Crystals of space group P-3m1: calculated volume per atom and density of states near the Fermi level

The volume per atom and density of states near the Fermi level of 7 crystals of space group P-3m1 were calculated with PBEsol, using VASP, and are collected in the table. The mean atomic mass is not a result of the calculations but follows directly from the chemical formula.

```
crystal,volume per atom (Å³),mean atomic mass (u),DOS within 0.2 eV of the Fermi level (states/eV per atom)
Nb2VN3,9.83,46.5,0.6
AlInAs2,20.53,72.9,0.4
Hf2TiC3,11.46,73.5,0.1
ZrTa2Ge3,18.28,111.8,0.5
AgPdSn2,20.99,112.9,0.4
PtGe,19.56,133.9,0.3
AuSn2Sb,25.90,139.0,0.5
```

Crystals with a larger volume per atom tend to have a higher mean atomic mass. Comparing AlInAs2 with ZrTa2Ge3 gives a counterexample. The volume per atom of AlInAs2 (20.53 Å³) exceeds that of ZrTa2Ge3 (18.28 Å³), while the mean atomic mass of AlInAs2 (72.9 u) is lower than that of ZrTa2Ge3 (111.8 u). The smallest volume per atom in the table is that of Nb2VN3 (9.83 Å³), and the largest volume per atom is that of AuSn2Sb (25.90 Å³).